# Crystals of space group P3m1: computed maximum zone-centre phonon frequency without LO shift and band gap

For 13 crystals of space group P3m1, maximum zone-centre phonon frequency without LO shift and band gap were calculated with PBE+D3(BJ) in the unnamed code. The table sums up what came out.

| crystal | max. phonon at Γ, no LO shift (cm⁻¹) | band gap (eV) |
|---|---|---|
| W2Te3Se | 273.90 | 0.63 |
| NaInCl4 | 261.25 | 0.43 |
| Ga2Ag2Se3S | 308.70 | 0.00 |
| WSnSeS3 | 387.85 | 0.00 |
| Ti2Se3S | 360.59 | 0.00 |
| NbSnSe2S2 | 345.12 | 0.00 |
| Cd2AsI | 207.39 | 0.00 |
| SiPbN2 | 927.39 | 0.84 |
| AgSbI4 | 163.77 | 0.00 |
| Ga2Cu2Se3S | 273.39 | 0.00 |
| Mo4Te3Se4S | 406.19 | 0.00 |
| Li2Ga2TeSe3 | 414.77 | 0.00 |
| TiPbN2 | 759.39 | 0.42 |

SiPbN2 comes out on top for maximum zone-centre phonon frequency without LO shift with 927.39 cm⁻¹, while AgSbI4 sits at the bottom with 163.77 cm⁻¹. Knowing the maximum zone-centre phonon frequency without LO shift of a crystal here tells you little about its band gap. For W2Te3Se and Ga2Cu2Se3S the maximum zone-centre phonon frequency without LO shift is almost equal (273.90 cm⁻¹ vs. 273.39 cm⁻¹), whereas the band gap is clearly different (0.63 eV vs. 0.00 eV).